The maximum zone-centre phonon frequency without LO shift, formation energy and minimum optical phonon frequency given below for 11 crystals that contain germanium were obtained from PBEsol calculations performed with GPAW 26.7.0.

| crystal | structure | max. phonon at Γ, no LO shift (cm⁻¹) | formation energy (eV/atom) | min. optical phonon at Γ (cm⁻¹) |
|---|---|---|---|---|
| SiGe2 | I4_1/amd | 400 | 0.017 | 80.5 |
| Cs2GeSnI6 | P4/m | 123 | -1.085 | -98.4 |
| SrTi2GeO6 | P4mm | 790 | -2.737 | 75.2 |
| BaGeO3 | Amm2 | 721 | -2.157 | 100.5 |
| GeSiC2 | R3m | 809 | 0.079 | 201.8 |
| Co2NiGe | Heusler | 271 | -0.134 | 174.2 |
| GeSnSeS | Pmc2_1 | 302 | -0.381 | 35.9 |
| ZrGeO4 | Cmmm | 788 | -2.544 | 122.8 |
| Si3Ge | P-4m2 | 486 | 0.014 | 114.2 |
| Co2PtGe | Heusler | 218 | -0.043 | 121.0 |
| Fe2CoGe | F-43m | 266 | -0.194 | 219.6 |

The data do not reveal any clear connection between the maximum zone-centre phonon frequency without LO shift and the minimum optical phonon frequency. Any negative phonon frequency in the table should be read as an imaginary one, indicating that the structure is not stable as given. The calculations say nothing about whether all of these crystals can be made. Some of them have so far been described only on paper.